Using GPAW at the PBEsol level, we obtain the ionisation energy and mean nearest-neighbour distance of 9 films with (11-20) faces, listed in the table.

```
crystal,crystal structure,film,ionisation energy (eV),mean nearest-neighbour distance (Å)
CdSnTe2(11-20),R-3m,8.7 Å,4.430,2.8480
GeSnSeS(11-20),R3m,6.0 Å,4.475,2.4814
GaInSbAs(11-20),R3m,8.6 Å,4.778,2.5436
LiInTe2(11-20),P3m1,6.8 Å,5.439,2.6947
Al2AsP(11-20),R3m,11.8 Å,5.508,2.3746
AlInAsP(11-20),P3m1,4.1 Å,5.625,2.3867
Cd2TeS(11-20),R3m,4.4 Å,5.649,2.5233
LiAlS2(11-20),R3m,9.4 Å,5.969,2.2283
ScInO3(11-20),R3c,10.8 Å,6.639,2.0460
```

In most cases a higher ionisation energy comes with a smaller mean nearest-neighbour distance. A case that does not fit is the comparison of LiInTe2(11-20) (ionisation energy 5.439 eV, mean nearest-neighbour distance 2.6947 Å) with GeSnSeS(11-20) (ionisation energy 4.475 eV, mean nearest-neighbour distance 2.4814 Å), where the higher ionisation energy is accompanied by a larger mean nearest-neighbour distance. A further exception appears for Cd2TeS(11-20) and Al2AsP(11-20). Although Cd2TeS(11-20) has the higher ionisation energy, with 5.649 eV against 5.508 eV for Al2AsP(11-20), the calculation gives Cd2TeS(11-20) a mean nearest-neighbour distance of 2.5233 Å, which is larger than the 2.3746 Å of Al2AsP(11-20). CdSnTe2(11-20) gives the largest mean nearest-neighbour distance, 2.8480 Å. At the other end, ScInO3(11-20) gives 2.0460 Å.